Results on lattice parameter b, band gap, formation energy and mean nearest-neighbour distance for crystals of space group P2_1 that contain nitrogen

Listed here are 6 crystals of space group P2_1 that contain nitrogen with their lattice parameter b, band gap, formation energy and mean nearest-neighbour distance, each obtained from a PBEsol calculation in the unnamed plane-wave code.

| crystal | b (Å) | band gap (eV) | formation energy (eV/atom) | mean nearest-neighbour distance (Å) |
|---|---|---|---|---|
| Mg2SiSnN4 | 5.139 | 2.25 | -0.830 | 1.90 |
| Mg2SiGeN4 | 5.074 | 3.39 | -0.971 | 1.85 |
| SiGeN2O | 4.987 | 3.77 | -1.174 | 1.70 |
| ZnTeH4N2 | 6.836 | 2.24 | -0.256 | 1.36 |
| ZnH4SeN2 | 6.386 | 2.43 | -0.326 | 1.34 |
| ZnH4SN2 | 6.125 | 3.06 | -0.359 | 1.33 |

In this set, lattice parameter b and formation energy put the crystals in one and the same order. Ranked by lattice parameter b, ZnTeH4N2 stands at the top with 6.836 Å and SiGeN2O at the bottom with 4.987 Å.